# Calculated formation energy and density of crystals that contain bismuth

The table below collects the calculated formation energy and density of 11 crystals that contain bismuth, obtained with r2SCAN+D4 in the unnamed code. The mean atomic mass is given by the chemical formula alone and was not calculated.

| crystal | formation energy (eV/atom) | density (g/cm³) | mean atomic mass (u) |
|---|---|---|---|
| AlGaBi2 (I-42d) | 0.0144 | 6.7 | 128.7 |
| Bi4Se5S (Pm) | -0.4400 | 7.3 | 126.3 |
| AlGa2Cd3Bi3Te3 (Cc) | -0.2455 | 6.3 | 126.1 |
| Ga4CdBi4S (R3m) | -0.1457 | 6.9 | 125.9 |
| BiSbSe3 (Pnma) | -0.3567 | 6.7 | 113.5 |
| Al2GaBiAs2 (P3m1) | -0.2756 | 5.2 | 80.4 |
| AgBiO3 (R-3) | -0.7017 | 8.4 | 73.0 |
| KBiO2 (P4mm) | -1.3066 | 6.7 | 70.0 |
| SrBi2O6 (P-31m) | -1.5392 | 7.0 | 66.8 |
| LiBiO3 (R-3) | -1.3398 | 7.1 | 52.8 |
| BiSbAsPO8 (Pm) | -1.7505 | 5.6 | 47.1 |

No clear connection between the density and the formation energy appears in these data. On average, the density is 6.1 g/cm³ for the 3 crystals that contain aluminium, against 7.0 g/cm³ for the rest.